What follows is a table of volume per atom and density for 8 crystals of space group I4/mmm, computed with the unnamed code at the r2SCAN level. The mean atomic mass is included for reference and comes from the formula, not from the calculations.

| crystal | volume per atom (Å³) | density (g/cm³) | mean atomic mass (u) |
|---|---|---|---|
| S | 19.84 | 2.68 | 32.06 |
| TiAl3 | 15.65 | 3.42 | 32.20 |
| KCl | 31.44 | 1.97 | 37.27 |
| EuAl4 | 21.04 | 4.10 | 51.98 |
| HfH2 | 8.62 | 11.59 | 60.17 |
| NaI | 33.90 | 3.67 | 74.95 |
| CaPd2Ge2 | 18.78 | 7.04 | 79.64 |
| Os | 14.72 | 21.46 | 190.23 |

As a rule, though not without exceptions, the crystals whose density is higher are also those whose mean atomic mass is higher. One departure from this trend is S: its density of 2.68 g/cm³ is higher than that of KCl (1.97 g/cm³), yet its mean atomic mass, 32.06 u, is lower than the 37.27 u of KCl. Density is the mean atomic mass divided by the volume per atom, so KCl can be less dense than S while having heavier atoms, provided those atoms take up enough room. This is the case here, with a volume per atom of 31.44 Å³ for KCl against 19.84 Å³ for S. The density ranges from 1.97 g/cm³ for KCl up to 21.46 g/cm³ for Os.